For 10 films with (110) faces that contain nitrogen, the work function and mean nearest-neighbour distance listed in the table are results of calculations carried out with VASP at the PBEsol level.

```
crystal         crystal structure                    film  work function (eV)  mean nearest-neighbour distance (Å)
SrCaN(110)                   P2/m                  12.6 Å                 2.2                                2.399
Ti2TaWN2(110)                P4mm                   8.6 Å                 3.8                                2.055
CaLi4N2(110)             I4_1/amd                   6.6 Å                 3.3                                1.947
GaN(110)                        –  8 Å, Ga at the surface                 4.7                                2.034
ZrN(110)                rock salt                   8.0 Å                 3.0                                2.177
ZrTi2CN2(110)              I4/mmm                   6.6 Å                 3.1                                2.082
B4As3N(110)                     –  14 Å, N at the surface                 4.7                                1.889
ScN(110)                rock salt                  15.8 Å                 3.3                                2.154
Sc2GaInN4(110)             P4/mmm                   6.7 Å                 4.2                                2.137
ZrHfN2(110)                P4/mmm                  11.3 Å                 2.4                                2.216
```

For the 3 crystals that contain zirconium, the mean work function comes to 2.8 eV, and for the remaining crystals to 3.7 eV. On the whole, the mean nearest-neighbour distance and the work function move in opposite directions: where the mean nearest-neighbour distance is larger, the work function is usually smaller. One pair that goes against it is Sc2GaInN4(110) and CaLi4N2(110). Although Sc2GaInN4(110) has the larger mean nearest-neighbour distance, 2.137 Å compared with 1.947 Å, its work function of 4.2 eV is larger than the 3.3 eV of CaLi4N2(110).